This table holds calculated effective hole mass, volume per atom and density for 12 crystals of four elements. The method is PBE, and the program is VASP 6.6.1.

| crystal | hole mass (mₑ) | volume per atom (Å³) | density (g/cm³) |
|---|---|---|---|
| ScTa2GaO8 (Imm2) | 2.19 | 11.719 | 7.139 |
| YAl2BiO6 (R32) | 1.28 | 10.729 | 6.931 |
| CsCaI2Cl (P4/mmm) | 1.05 | 42.864 | 3.581 |
| BaCuAgO2 (C2/c) | 0.91 | 18.316 | 6.178 |
| MgGeSn2N4 (C2) | 0.84 | 15.155 | 5.347 |
| ZrHfPb2O6 (Amm2) | 0.61 | 14.780 | 8.765 |
| MgZn3SeS3 (Pm) | 0.41 | 21.762 | 3.773 |
| CsRbLu2Se4 (P1) | 0.41 | 30.926 | 5.934 |
| Sc2BeP2S (P-6m2) | 0.40 | 21.410 | 2.494 |
| Zr2HfTiSe8 (Amm2) | 0.27 | 29.658 | 4.855 |
| Al2Ga3As3P2 (R3m) | 0.16 | 22.503 | 4.057 |
| Rb2SnPbCl6 (P4/mmm) | 0.15 | 36.150 | 3.259 |

Density ranges from 2.494 g/cm³ for Sc2BeP2S to 8.765 g/cm³ for ZrHfPb2O6. The volume per atom is mostly smaller where the density is higher. Compare CsRbLu2Se4 with Sc2BeP2S. With 5.934 g/cm³, CsRbLu2Se4 has the higher density (against 2.494 g/cm³), yet its volume per atom of 30.926 Å³ is larger than the 21.410 Å³ of Sc2BeP2S. Although CsRbLu2Se4 has the larger volume per atom, it is denser than Sc2BeP2S. Its atoms are heavier on average, at 110.5 u compared with 32.2 u, and since density is mean atomic mass over volume per atom, this decides it. Another exception: ZrHfPb2O6 has a higher density than YAl2BiO6 (8.765 g/cm³ against 6.931 g/cm³) and still a larger volume per atom (14.780 Å³ against 10.729 Å³). Heavier atoms make ZrHfPb2O6 the denser crystal: 78.0 u on average, against 44.8 u for YAl2BiO6. That more than offsets its larger volume per atom. For the 4 crystals that contain oxygen, the mean density comes to 7.253 g/cm³. The remaining crystals give 4.163 g/cm³.